# Mean nearest-neighbour distance, density and Fermi velocity of crystals that contain thorium

The table lists mean nearest-neighbour distance, density and Fermi velocity for 12 crystals that contain thorium, calculated with r2SCAN+SOC in the unnamed plane-wave code.

```
crystal	structure	mean nearest-neighbour distance (Å)	density (g/cm³)	mean Fermi velocity (×10⁵ m/s)
ThIr	Cmcm	2.91	15.08	6.0
ThSi2	I4/mmm	2.75	7.77	6.1
ThRh3	Cu3Au type	2.90	13.01	4.5
ThSi	P6_3/mmc	2.93	6.41	2.8
ThSi2	P6/mmm	2.64	7.83	6.5
ThSi	NiAs type	3.05	7.61	3.7
ThSi	CsCl type	3.15	8.99	3.5
ThAu2	P6/mmm	2.91	15.30	4.9
ThLa	CsCl type	3.55	8.96	3.3
ThPt3	Cu3Au type	2.98	18.17	1.7
ThGa	Cmcm	2.87	9.76	3.8
ThAl	Cmcm	2.91	8.03	3.5
```

- Crystals with a larger mean nearest-neighbour distance mostly have a lower Fermi velocity.
- Against this tendency, ThIr has a larger mean nearest-neighbour distance than ThGa (2.91 Å against 2.87 Å) and still a higher Fermi velocity (6.0 ×10⁵ m/s against 3.8 ×10⁵ m/s).
- The Fermi velocity ranges from 1.7 ×10⁵ m/s for ThPt3 to 6.5 ×10⁵ m/s for ThSi2 (P6/mmm).